Below are 11 sheets that contain bromine. For each one, the table shows the energy above the bulk and band gap that come out of our r2SCAN+D3(BJ) calculations in the unnamed plane-wave code.

| crystal | form | energy above the bulk (J/m²) | band gap (eV) |
|---|---|---|---|
| CaHBr | 3 layers | 0.303 | 4.63 |
| CdBr2 | 2 layers | 0.201 | 3.75 |
| BiBrO | 2 layers | 0.323 | 2.67 |
| AuBr | 3 layers | 0.283 | 1.98 |
| IrBr3 | 2 layers | 0.250 | 1.97 |
| Nb2SeS3Br4 | single layer | 0.258 | 1.69 |
| NbBr2O | single layer | 0.244 | 1.14 |
| TiPBr | 2 layers | 0.418 | 1.02 |
| Ti4BrN4Cl3 | 2 layers | 0.277 | 0.70 |
| YBr | 3 layers | 0.239 | 0.00 |
| Ca2CuBr2O2 | single layer | 0.320 | 0.00 |

Sorting by band gap doesn't sort the crystals by energy above the bulk in any clear way. The energy above the bulk runs from 0.201 J/m² for CdBr2 up to 0.418 J/m² for TiPBr.